In the table that follows, 16 crystals of space group C2/m are listed together with their shear modulus and volume per atom. These values were not measured but calculated, with SevenNet-l3i5+D3(BJ) in SevenNet.

| crystal | shear modulus (GPa) | volume per atom (Å³) |
|---|---|---|
| MgCdH4O4 | 32.71 | 9.034 |
| Sn3Se2S4 | 17.47 | 23.875 |
| MgCdCl4 | 11.26 | 23.549 |
| Y2SiGeO7 | 49.15 | 13.741 |
| SbAsTe2S | 15.74 | 26.545 |
| YInN2 | 84.48 | 13.604 |
| NaLiAl2O4 | 95.89 | 8.817 |
| Ga3SeS2 | 13.91 | 22.575 |
| Na3Li3CdBr8 | 13.04 | 24.372 |
| SiSn3O8 | 102.94 | 11.142 |
| MgHfTiO5 | 62.70 | 12.352 |
| In4GeO8 | 39.47 | 13.661 |
| Sb4Te3Se3 | 16.29 | 28.749 |
| Bi2Te2O | 10.48 | 26.887 |
| LaMg2TaO6 | 40.17 | 13.423 |
| LaTaPb2O6 | 36.04 | 15.491 |

The values of the shear modulus spanned the range between Bi2Te2O, with 10.48 GPa, and SiSn3O8, with 102.94 GPa. As a tendency, the shear modulus decreased across the table as the volume per atom increased. An exception was found in Y2SiGeO7 and MgCdH4O4. Although the volume per atom was larger for Y2SiGeO7 (13.741 Å³) than for MgCdH4O4 (9.034 Å³), the shear modulus of Y2SiGeO7 was higher: 49.15 GPa against 32.71 GPa. For YInN2 and In4GeO8, the volume per atom was almost the same (13.604 Å³ and 13.661 Å³), while the shear modulus was not (84.48 GPa and 39.47 GPa). The mean shear modulus was 14.17 GPa for the 3 crystals that contain tellurium and 46.09 GPa for the others.